What follows is a table of band gap and effective hole mass for 17 crystals that contain yttrium, computed with FLEUR MaX-R8.1 at the WC level. The calculations start from crystal structures that had previously been relaxed with PBE. The mean atomic mass listed here follows from the formula and is therefore independent of the calculations.

| crystal | structure | band gap (eV) | mean atomic mass (u) | hole mass (mₑ) |
|---|---|---|---|---|
| LaYBr6 | P-6 | 3.041 | 88.4 | 1.42 |
| LiYTe2 | R3m | 1.498 | 87.8 | 1.04 |
| YInN2 | I4_1/amd | 1.090 | 57.9 | 0.64 |
| La2YGaO6 | R-3 | 4.230 | 53.2 | 1.29 |
| Y6ScInN8 | P2/m | 0.459 | 50.3 | 0.43 |
| Y2ScInN4 | I4/mmm | 0.439 | 49.2 | 0.25 |
| Y2ScInN4 | R-3m | 0.803 | 49.2 | 0.43 |
| YGaN2 | I4_1/amd | 1.577 | 46.7 | 0.51 |
| YSc2InN4 | I-4m2 | 0.734 | 43.7 | 0.40 |
| Y2ScGaN4 | R-3m | 0.564 | 43.6 | 0.55 |
| Y2ScAlN4 | I4/mmm | 0.398 | 38.2 | 0.35 |
| YAlN2 | I4_1/amd | 1.083 | 36.0 | 0.42 |
| YAlN2 | R-3m | 0.649 | 36.0 | 0.48 |
| YAlN2 | P3m1 | 1.888 | 36.0 | 1.71 |
| YScAlN3 | Pmmm | 0.493 | 33.8 | 0.41 |
| YAl2GaN4 | P3m1 | 1.766 | 33.6 | 0.85 |
| YAlO3 | cubic perovskite | 2.791 | 32.8 | 0.74 |

In general, the effective hole mass follows the band gap: where the band gap is larger, the effective hole mass is usually larger too. One departure from this trend is YAlN2 (I4_1/amd): its band gap of 1.083 eV is larger than that of Y2ScGaN4 (0.564 eV), yet its effective hole mass, 0.42 mₑ, is smaller than the 0.55 mₑ of Y2ScGaN4. The effective hole mass is largest for YAlN2 (P3m1), with 1.71 mₑ, and smallest for Y2ScInN4 (I4/mmm), with 0.25 mₑ. Splitting the table into the 13 crystals that contain nitrogen and all others gives mean effective hole masses of 0.57 mₑ and 1.12 mₑ, respectively.